The maximum gap near the Fermi level and substitution energy shown for these 12 point defects in crystals that contain carbon come from PBEsol calculations run in GPAW 26.7.0.

| crystal | crystal structure | defect | max. gap near the Fermi level (eV) | substitution energy (eV) |
|---|---|---|---|---|
| Si4SnC5 | P3m1 | Sc-doped, cell of 40 atoms | 1.2 | −1.2 |
| GeC | P3m1 | N-doped, cell of 30 atoms | 1.7 | 0.2 |
| CaMgC2N4 | C2/m | Sr-doped, cell of 32 atoms | 3.4 | 0.5 |
| Al2CS | P3m1 | Ga-doped, cell of 36 atoms | 1.6 | 0.8 |
| TiSi2C3 | P3m1 | Ta-doped, cell of 48 atoms | 1.0 | 0.9 |
| Mg3TeC | Pm-3m | Bi-doped, cell of 40 atoms | 0.6 | 1.5 |
| TiSiC2 | R3m | Sc-doped, −1% biaxial strain in the (0001) plane, cell of 64 atoms | 1.2 | 1.6 |
| HfSiC2 | P3m1 | Ga-doped, cell of 36 atoms | 0.6 | 2.0 |
| SiGe5C6 | P31m | P-doped, cell of 36 atoms | 1.9 | 2.0 |
| Si5SnC6 | Cm | B-doped, cell of 24 atoms | 1.5 | 2.1 |
| CaC2 | C2/m | Ge-doped, cell of 72 atoms | 0.9 | 2.1 |
| SiC | P6_3mc | Ga-doped, cell of 32 atoms | 1.8 | 2.7 |

At 2.7 eV, the substitution energy of Ga-doped SiC is the highest in the table. That of Sc-doped Si4SnC5, at −1.2 eV, is the lowest. The substitution energy and the maximum gap near the Fermi level vary here without a clear connection.